The table lists the density, maximum atomic spin moment and volume per atom of 6 crystals that contain rhodium, calculated at the PBE level with SIESTA 5.4.2.

| crystal | structure | density (g/cm³) | max. spin moment of an atom (μB) | volume per atom (Å³) |
|---|---|---|---|---|
| Co2Rh2Ru | I4/mmm | 10.903 | 1.8 | 12.9 |
| Rh2Pb2O5 | P4/mmm | 9.167 | 0.8 | 14.1 |
| CoRh | P3m1 | 10.522 | 1.8 | 12.8 |
| Na4RhO4 | I4/m | 3.421 | 1.5 | 14.0 |
| CuRh | WC type | 10.369 | 0.0 | 13.3 |
| Co2PtRh | P3m1 | 13.060 | 2.0 | 13.2 |

The maximum atomic spin moment generally follows the density, being larger in crystals whose density is higher. One departure from the trend concerns CuRh and Na4RhO4: the density of CuRh is higher (10.369 g/cm³ versus 3.421 g/cm³), yet its maximum atomic spin moment (0.0 μB) is smaller than that of Na4RhO4 (1.5 μB). Crystals that contain cobalt, 3 in number, show a mean maximum atomic spin moment of 1.9 μB, whereas the others show a mean of 0.8 μB.